The table below lists the density of states near the Fermi level, change in volume per atom and distance to the site's neighbours of 7 point defects in crystals that contain mercury, as calculated with r2SCAN in the unnamed plane-wave code.

```
crystal     crystal structure                                                             defect  DOS within 0.4 eV of the Fermi level (states/eV per atom)  change in volume (%)  mean distance to neighbours (Å)
HgPt2Se3                P-3m1                                                           8.33% Au                                                      0.178                   0.5                             2.69
Ac4LiHgGe2               R-3m                                         Mg-doped, cell of 32 atoms                                                      0.799                   0.0                             3.44
LaHg                   P4/mmm  Al-doped, +3% biaxial strain in the (001) plane, cell of 32 atoms                                                      1.061                  -0.2                             3.57
HgPt5P                 P4/mmm                                         Ir-doped, cell of 28 atoms                                                      0.509                  -0.2                             2.87
LiHg3                P6_3/mmc                 16.7% Mg, +1.2% biaxial strain in the (0001) plane                                                      0.276                  -1.0                             3.12
Ti4HgPbC2               P-6m2                                         Ge-doped, cell of 32 atoms                                                      0.450                  -1.8                             3.04
InHg                     R-3m                 12.5% Si, +2.4% biaxial strain in the (0001) plane                                                      0.402                  -3.0                             2.86
```

The largest distance to the site's neighbours in the table is found for Al-doped LaHg (3.57 Å), the smallest for HgPt2Se3 with 8.33% Au (2.69 Å). For most entries, a larger distance to the site's neighbours is accompanied by a higher density of states near the Fermi level. An exception is found in LiHg3 with 16.7% Mg and Ir-doped HgPt5P: LiHg3 with 16.7% Mg has the larger distance to the site's neighbours of the two (3.12 Å against 2.87 Å), yet its density of states near the Fermi level is lower than that of Ir-doped HgPt5P (0.276 states/eV per atom against 0.509 states/eV per atom).